This table contains 12 crystals that contain gallium. Their mean nearest-neighbour distance and band gap were computed with BLYP+D3 in SIESTA 5.4.2. The band gaps given by BLYP+D3 tend to be smaller than measured ones.

| crystal | structure | mean nearest-neighbour distance (Å) | band gap (eV) |
|---|---|---|---|
| Ga4Sb3As | Cm | 2.6228 | 0.00 |
| GaInAs2 | P3m1 | 2.5600 | 0.00 |
| GaAlSb2 | P3m1 | 2.7176 | 0.00 |
| GaInSb2 | P3m1 | 2.7674 | 0.00 |
| GaInN2 | P3m1 | 2.0312 | 0.18 |
| GaInP2 | P3m1 | 2.4627 | 0.29 |
| Al2GaSb2As | I-4m2 | 2.6239 | 0.32 |
| Al2GaPN2 | Cm | 2.0072 | 0.56 |
| Al2GaSb2P | Cm | 2.5186 | 0.79 |
| Al2GaAs2P | Cm | 2.4379 | 1.54 |
| Al2GaAsP2 | I-4m2 | 2.4207 | 1.75 |
| Al2GaInO6 | R3 | 1.9392 | 2.82 |

GaInP2 and Al2GaAs2P are nearly alike in mean nearest-neighbour distance (2.4627 Å and 2.4379 Å) yet differ clearly in band gap (0.29 eV and 1.54 eV). Crystals with a larger mean nearest-neighbour distance tend to have a smaller band gap.

The tendency is not followed by Al2GaSb2P and GaInN2. Although the mean nearest-neighbour distance of Al2GaSb2P is larger (2.5186 Å against 2.0312 Å), its band gap is larger than that of GaInN2 (0.79 eV against 0.18 eV). A further exception is formed by Al2GaSb2As and GaInAs2: Al2GaSb2As has the larger mean nearest-neighbour distance of the two (2.6239 Å against 2.5600 Å), yet its band gap is larger than that of GaInAs2 (0.32 eV against 0.00 eV). A mean band gap of 1.11 eV is found for the 7 crystals that contain aluminium. The others average 0.09 eV.